### Films that contain tantalum and their density of states near the Fermi level, work function and mean nearest-neighbour distance

We calculated the density of states near the Fermi level, work function and mean nearest-neighbour distance of 10 films that contain tantalum with PBEsol, using the unnamed code, and collected the results in the table.

| crystal | crystal structure | film | DOS within 0.2 eV of the Fermi level (states/eV per atom) | work function (eV) | mean nearest-neighbour distance (Å) |
|---|---|---|---|---|---|
| Ta6Nb(100) | C2/m | 5.1 Å | 1.18 | 4.18 | 2.702 |
| Hf2Ta3(001) | C2/m | 14.5 Å | 1.23 | 3.45 | 2.777 |
| TaGe2(11-20) | P6_222 | 6.6 Å | 0.50 | 4.26 | 2.611 |
| ZrTa5Nb(100) | – | 10 Å, Zr at the surface | 1.33 | 3.65 | 2.781 |
| Ta2CN(110) | Cmc2_1 | 4.1 Å | 0.73 | 3.24 | 2.083 |
| Hf4Ti2Ta9(001) | – | 9 Å, Ti at the surface | 1.33 | 3.64 | 2.701 |
| Zr2Hf4Ta9(001) | – | 9 Å, Zr at the surface | 1.20 | 3.35 | 2.742 |
| Sc2Hf4Ta9(001) | – | 9 Å, Sc at the surface | 1.15 | 3.25 | 2.740 |
| Ta5NbV(100) | – | 10 Å, V at the surface | 1.28 | 4.20 | 2.699 |
| HfTa5Nb(100) | – | 10 Å, Hf at the surface | 1.41 | 3.75 | 2.783 |

- Among these crystals, Ta2CN(110) has the smallest mean nearest-neighbour distance (2.083 Å) and HfTa5Nb(100) the largest (2.783 Å).
- There is a clear tendency in the table. Crystals whose density of states near the Fermi level is higher usually have a mean nearest-neighbour distance that is larger.
- Not every pair follows this. For Hf4Ti2Ta9(001) and Zr2Hf4Ta9(001) the density of states near the Fermi level is 1.33 states/eV per atom and 1.20 states/eV per atom, and the mean nearest-neighbour distance is 2.701 Å and 2.742 Å, so Hf4Ti2Ta9(001) has the higher density of states near the Fermi level but the smaller mean nearest-neighbour distance.